Below are the densities of states near the Fermi level of 15 crystals that contain aluminium. We calculated them with LDA, using Quantum ESPRESSO. The geometries come from an earlier relaxation with PBE+D3(BJ). One column is different: the mean atomic mass is taken from the formula, not from the calculations.

```
crystal             DOS within 0.2 eV of the Fermi level (states/eV per atom)  mean atomic mass (u)
Al2B2PN3 (P3m1)                                                         0.072                    19
AlPd4RuI2 (I4/mmm)                                                      0.883                   101
Al4As2PN (Pmm2)                                                         0.205                    38
Al2TeSe2 (R-3m)                                                         0.189                    68
VAlAs2I2 (Cm)                                                           0.447                    80
NbAlTe4 (P2/m)                                                          0.422                   105
Al4SnC2 (R3m)                                                           0.223                    36
Al2SnPbO6 (P-3m1)                                                       0.106                    48
Al2Te2Se (R-3m)                                                         0.297                    78
AlB3P2N2 (P3m1)                                                         0.158                    19
AlSb (R-3m)                                                             0.433                    74
AlInO2 (P4/mmm)                                                         0.229                    43
AlInB2N4 (P3m1)                                                         0.319                    27
AlAuPCl (R3m)                                                           0.268                    73
Al2CuS4 (R3m)                                                           0.243                    35
```

Of all the crystals here, AlPd4RuI2 has the highest density of states near the Fermi level: 0.883 states/eV per atom. At the other end sits Al2B2PN3, with 0.072 states/eV per atom. Here density of states near the Fermi level and mean atomic mass mostly rise together. A higher density of states near the Fermi level usually comes with a higher mean atomic mass. AlInB2N4 is an exception. Its density of states near the Fermi level is higher than that of Al2TeSe2 (0.319 states/eV per atom against 0.189 states/eV per atom). Yet its mean atomic mass is lower: 27 u against 68 u.